### Computed minimum direct gaps for crystals that contain germanium

Below are the minimum direct gaps of 10 crystals that contain germanium, obtained from PBE calculations in Quantum ESPRESSO. Geometries come from a separate, earlier relaxation with PBEsol. The mean atomic mass requires no calculation, since the formula alone fixes it.

\begin{tabular}{lrrr}
\hline
crystal & structure & mean atomic mass (u) & minimum direct gap (eV) \\
\hline
HfGe3O8 & Immm & 44 & 1.71 \\
Ge3SnO8 & Cmmm & 39 & 1.20 \\
Ba3GeO4 & Pm-3m & 69 & 1.56 \\
Ag2Ge2O3 & R-3m & 58 & 0.71 \\
Ti3GeO8 & P3 & 29 & 3.67 \\
HfGeO4 & P2/c & 53 & 3.59 \\
Ge2BiSbS5 & Cm & 71 & 0.27 \\
SiGeO4 & F-43m & 27 & 4.31 \\
Ge2SiN4 & P2\_1/m & 33 & 3.00 \\
MgGeO3 & C2/c & 29 & 2.87 \\
\hline
\end{tabular}

Ordered by minimum direct gap, the crystals fall roughly into the reverse order of mean atomic mass. The trend does not hold for HfGeO4 relative to Ge3SnO8. The minimum direct gap is larger for HfGeO4 (3.59 eV) than for Ge3SnO8 (1.20 eV), while the mean atomic mass is higher for HfGeO4 (53 u) than for Ge3SnO8 (39 u). No crystal in the table exceeds SiGeO4 in minimum direct gap, at 4.31 eV, and none falls below Ge2BiSbS5, at 0.27 eV.